# Crystals that contain barium: band gaps

We calculated the band gaps of 8 crystals that contain barium. The method was r2SCAN. The calculations ran in GPAW. Before these calculations, all structures were relaxed with PBEsol. The mean atomic mass is not a result of the calculations. It follows from the formula.

```
crystal,mean atomic mass (u),band gap (eV)
Ba2HfO4 (I4/mmm),74,3.85
BaS (rock salt),85,2.44
Ba5P4 (Pnma),90,1.14
BaTiAg2Se4 (I222),90,0.26
BaIn (CsCl type),126,0.00
BaSi2 (P-3m1),64,0.00
Ba2Si3Ge (C222),72,0.00
BaHg (CsCl type),169,0.00
```

Compare the band gap with the mean atomic mass. No clear pattern appears.